### Films that contain chlorine compared by band gap and surface energy

Each of the 13 films that contain chlorine in the table has its band gap and surface energy listed, as calculated with PBE in CP2K.

| crystal | crystal structure | film | band gap (eV) | surface energy (J/m²) |
|---|---|---|---|---|
| CuCl(110) | zinc blende | 9.6 Å | 1.0 | -0.033 |
| CuAgCl2(11-20) | P3m1 | 5.9 Å | 1.4 | -0.021 |
| Cs2TaCl6(111) | Fm-3m | 18.4 Å | 0.0 | 0.065 |
| Cd2AsCl(11-20) | P3m1 | 9.0 Å | 0.8 | 0.103 |
| RbKCl2(110) | P4/mmm | 16.4 Å | 4.8 | 0.107 |
| Cs2PbCl6(110) | Fm-3m | 3.8 Å | 1.6 | 0.116 |
| KCl(110) | CsCl type | 8.1 Å | 4.1 | 0.193 |
| Cs2BrCl(10-10) | R-3m | 7.4 Å | 3.6 | 0.216 |
| NaAgBrCl(11-20) | R3m | 8.3 Å | 2.4 | 0.246 |
| K2NaCl3(11-20) | P-3m1 | 8.6 Å | 4.3 | 0.261 |
| AgCl(110) | rock salt | 11.9 Å | 1.1 | 0.284 |
| BaHfCCl(11-20) | R3m | 5.4 Å | 0.0 | 0.510 |
| LuTiClO3(100) | C2/m | 4.8 Å | 2.4 | 0.756 |

We see no clear relation between the band gap and the surface energy here. The surface energy ranges from -0.033 J/m² for CuCl(110) up to 0.756 J/m² for LuTiClO3(100).